### Calculated distance to the site's neighbours and maximum atomic spin moment for point defects in crystals that contain cadmium

Here are 11 point defects in crystals that contain cadmium. For each one the table gives the distance to the site's neighbours and maximum atomic spin moment. These are calculated values, from r2SCAN runs in the unnamed plane-wave code.

| crystal | crystal structure | defect | mean distance to neighbours (Å) | max. spin moment of an atom (μB) |
|---|---|---|---|---|
| CdCuAgSiTe4 | I-4 | Bi-doped, cell of 40 atoms | 2.952 | 0.092 |
| MgCdSn2O6 | R3 | In-doped, cell of 40 atoms | 2.171 | 0.096 |
| CdGeP2 | I-42d | Bi-doped, cell of 40 atoms | 2.669 | 0.130 |
| CdSnO3 | R-3 | Bi-doped, cell of 40 atoms | 2.225 | 0.144 |
| CdS | wurtzite | Au-doped, cell of 36 atoms | 2.490 | 0.238 |
| Zn3CdO4 | P3m1 | P-doped, cell of 48 atoms | 2.282 | 0.274 |
| Mg2Cd3Se5 | I-4m2 | Bi-doped, cell of 50 atoms | 2.843 | 0.295 |
| Mg2CdSeS2 | Cmc2_1 | Sb-doped, cell of 36 atoms | 2.800 | 0.343 |
| Cd2SnO4 | Pbam | Ag-doped, cell of 28 atoms | 2.380 | 0.421 |
| CdSe | wurtzite | 25% Ti | 2.606 | 1.634 |
| CdTe | zinc blende | 25% Nb | 2.783 | 2.000 |

These crystals show no clear relation between maximum atomic spin moment and distance to the site's neighbours. The mean distance to the site's neighbours is 2.264 Å for the 4 crystals that contain oxygen, and 2.735 Å for the rest. The distance to the site's neighbours ranges from 2.171 Å for In-doped MgCdSn2O6 to 2.952 Å for Bi-doped CdCuAgSiTe4.